Below you'll find the elastic constant C11, elastic constant C44 and mean nearest-neighbour distance of 9 crystals that contain yttrium. Everything was calculated in MACE 0.3.16 at the MACE-MPA-0 level.

```
crystal            C11 (GPa)  C44 (GPa)  mean nearest-neighbour distance (Å)
YTaW4 (F-43m)            303         80                                 2.86
Y4AlPd4Bi (P4/m)         105         31                                 2.86
YAgO2 (P-6m2)            111         28                                 2.32
Gd2YO2 (I4/mmm)          106         18                                 2.59
LaY3P4 (I4/mmm)          188         45                                 2.86
Y3Ga2N5 (R-3m)           252         41                                 2.32
YScAs2 (P4/mmm)          144         40                                 2.84
LaYBe3As4 (P-6m2)        114         24                                 2.37
GdYN2 (P4/mmm)           315        118                                 2.48
```

Of all the crystals listed, GdYN2 comes out with the highest elastic constant C11, 315 GPa, while Y4AlPd4Bi has the lowest, 105 GPa. There's a general trend here: the higher the elastic constant C11, the higher the elastic constant C44, more or less. One exception is LaYBe3As4 against Y4AlPd4Bi: LaYBe3As4 has the higher elastic constant C11 (114 GPa versus 105 GPa), but its elastic constant C44 is lower, 24 GPa versus 31 GPa.